Table contents: mean nearest-neighbour distance and electron affinity of 15 films with (11-20) faces, from PBE calculations performed with CP2K.

```
crystal           crystal structure                    film  mean nearest-neighbour distance (Å)  electron affinity (eV)
LaCuO2(11-20)                  R-3m                   9.5 Å                                1.958                   1.529
KCaCO3F(11-20)                    –   8 Å, O at the surface                                1.772                   1.813
Li4PCl(11-20)                  R-3m                  10.5 Å                                2.404                   2.797
CaTiTeO2(11-20)                P3m1                   7.3 Å                                2.111                   2.850
SrAl2Si2(11-20)                   –  8 Å, Sr at the surface                                2.604                   3.225
SnPbSeS(11-20)                  R3m                   8.5 Å                                2.743                   3.517
GaInAsP(11-20)                 P3m1                   4.1 Å                                2.410                   3.672
In2PN(11-20)                   P3m1                   3.9 Å                                2.192                   3.878
Al2GaAs2P(11-20)               P3m1                   7.9 Å                                2.413                   4.012
Cd2TeSe(11-20)                 P3m1                   9.1 Å                                2.698                   4.066
RbAsF6(11-20)                   R-3                   3.9 Å                                1.937                   4.139
Si2GeC(11-20)                  P3m1                   6.9 Å                                2.002                   4.139
SiGe2Pb(11-20)                 P3m1                  10.4 Å                                2.511                   4.190
Si3Ge2C(11-20)                 P3m1                   3.6 Å                                2.093                   4.193
Ga2SbAs(11-20)                  R3m                   6.4 Å                                2.540                   4.591
```

The electron affinity ranges from 1.529 eV for LaCuO2(11-20) to 4.591 eV for Ga2SbAs(11-20). Electron affinity and mean nearest-neighbour distance show no systematic correlation here. Mean electron affinity: 2.064 eV for the 3 crystals that contain oxygen, 3.868 eV for the rest.